Each row is one of 6 cadmium-doped crystals, with its calculated change in volume per atom, distance to the site's neighbours and substitution energy. The method was PET-OMat-S, and the program was UPET 0.3.1.

<table>
<tr><th>crystal</th><th>crystal structure</th><th>defect</th><th>change in volume (%)</th><th>mean distance to neighbours (Å)</th><th>substitution energy (eV)</th></tr>
<tr><td>AlGa4As5</td><td>R3m</td><td>Cd-doped, cell of 40 atoms</td><td>0.971</td><td>2.5965</td><td>0.902</td></tr>
<tr><td>MnAl</td><td>P4/mmm</td><td>Cd-doped, cell of 32 atoms</td><td>1.574</td><td>2.7303</td><td>1.754</td></tr>
<tr><td>AlGa2In3N6</td><td>P3m1</td><td>Cd-doped, cell of 36 atoms</td><td>0.350</td><td>2.2096</td><td>1.860</td></tr>
<tr><td>YScN2</td><td>P3m1</td><td>Cd-doped, cell of 36 atoms</td><td>1.233</td><td>2.4768</td><td>5.548</td></tr>
<tr><td>MgAl2</td><td>Cmcm</td><td>Cd-doped, cell of 36 atoms</td><td>1.059</td><td>3.0212</td><td>0.059</td></tr>
<tr><td>CuAgS</td><td>Pnma</td><td>Cd-doped, cell of 24 atoms</td><td>3.807</td><td>2.5757</td><td>0.301</td></tr>
</table>

The substitution energy of Cd-doped YScN2 is the highest here, at 5.548 eV. That of Cd-doped MgAl2 is the lowest, at 0.059 eV. Distance to the site's neighbours and substitution energy run in opposite directions, as a rule. A larger distance to the site's neighbours mostly comes with a lower substitution energy. Compare Cd-doped MnAl with Cd-doped CuAgS. The distance to the site's neighbours is 2.7303 Å for Cd-doped MnAl and 2.5757 Å for Cd-doped CuAgS. The substitution energy is 1.754 eV and 0.301 eV. So Cd-doped MnAl has the larger distance to the site's neighbours and yet the higher substitution energy.

All defects here carry no charge. Energies refer to atoms exchanged with the pure elements.